Calculated surface energy and density of states near the Fermi level are tabulated for 11 films that contain hafnium. Calculations were done with r2SCAN in the unnamed plane-wave code.

```
crystal         crystal structure    film  surface energy (J/m²)  DOS within 0.2 eV of the Fermi level (states/eV per atom)
ScHfCu2(110)               P4/mmm  11.3 Å                    1.6                                                      1.013
Hf2CuPt(110)               P4/mmm   7.0 Å                    1.8                                                      0.890
HfTi3(100)                   Imm2   9.0 Å                    2.0                                                      0.818
HfVN2(11-20)                P-6m2   7.3 Å                    2.2                                                      0.519
ZrHfN(100)                   Cmmm   3.7 Å                    2.3                                                      0.771
Hf3Si2(101)                P4/mbm   6.4 Å                    2.5                                                      0.806
HfMoCN(11-20)                P3m1   7.4 Å                    2.8                                                      0.509
Hf2Si(100)                 I4/mcm   9.8 Å                    2.8                                                      0.639
HfCo2Si2(100)              I4/mmm   5.5 Å                    2.8                                                      0.945
HfTi3N4(010)                 C2/m   7.6 Å                    3.0                                                      0.481
HfTa2NbC4(010)               C2/m   6.3 Å                    3.5                                                      0.412
```

Of all entries, HfTa2NbC4(010) has the highest surface energy (3.5 J/m²) and ScHfCu2(110) the lowest (1.6 J/m²). A higher density of states near the Fermi level mostly goes with a lower surface energy here. Compare HfCo2Si2(100) (density of states near the Fermi level 0.945 states/eV per atom, surface energy 2.8 J/m²) with HfVN2(11-20) (density of states near the Fermi level 0.519 states/eV per atom, surface energy 2.2 J/m²). HfCo2Si2(100) has the higher density of states near the Fermi level, yet the higher surface energy.